### Computed formation energy, volume per atom and density across crystals that contain carbon

Calculated with PBE in SIESTA 5.4.2, the formation energy, volume per atom and density of 20 crystals that contain carbon are collected in the table below.

| crystal | structure | formation energy (eV/atom) | volume per atom (Å³) | density (g/cm³) |
|---|---|---|---|---|
| Hf2Ta3CN4 | Cm | -1.302 | 11.400 | 14.097 |
| AlW4C3 | P6_3/mmc | 0.132 | 12.139 | 13.651 |
| HfTaC2 | P4/mmm | -0.865 | 11.825 | 13.462 |
| TaRuCN | P4/mmm | -0.157 | 10.571 | 12.097 |
| Ta5NbC6 | P-6 | -0.184 | 12.295 | 12.039 |
| TaMo2C2N | P-3m1 | -0.317 | 10.704 | 10.623 |
| TiTaAlC | R3m | -0.639 | 14.392 | 7.725 |
| TaSiC2 | P6_3mc | 0.065 | 12.560 | 7.703 |
| ZrMoC2 | R-3m | -0.507 | 11.584 | 7.569 |
| InCd2C | Cmcm | 0.808 | 21.360 | 6.835 |
| Zr2CN | R-3m | -1.516 | 12.664 | 6.833 |
| Hf2Si2Ge3C | Amm2 | 0.225 | 20.294 | 6.577 |
| Nb3GeSnC3 | Pm | 0.348 | 17.564 | 5.981 |
| SiSn3C4 | P-43m | 0.626 | 15.007 | 5.979 |
| Si3Sn2C3 | R3m | 1.141 | 17.446 | 4.256 |
| Si11Sn3C2 | Cm | 0.354 | 20.245 | 3.533 |
| CaZnC2O6 | R-3 | -1.968 | 11.121 | 3.367 |
| Si2C | Imma | 0.437 | 12.523 | 3.014 |
| Na2MgC2O6 | R-3 | -1.913 | 10.905 | 2.634 |
| Li6TeC | P-6m2 | -0.128 | 15.859 | 2.372 |

The highest formation energy in the table belongs to Si3Sn2C3, at 1.141 eV/atom, and the lowest to CaZnC2O6, at -1.968 eV/atom. In most pairs, the crystal with the higher formation energy also has the larger volume per atom. The tendency fails for TaRuCN and Zr2CN. Although TaRuCN has the higher formation energy, -0.157 eV/atom against -1.516 eV/atom, its volume per atom of 10.571 Å³ is smaller than the 12.664 Å³ of Zr2CN. Averaged over the 4 crystals that contain tin, the formation energy is 0.617 eV/atom, against -0.489 eV/atom for the rest.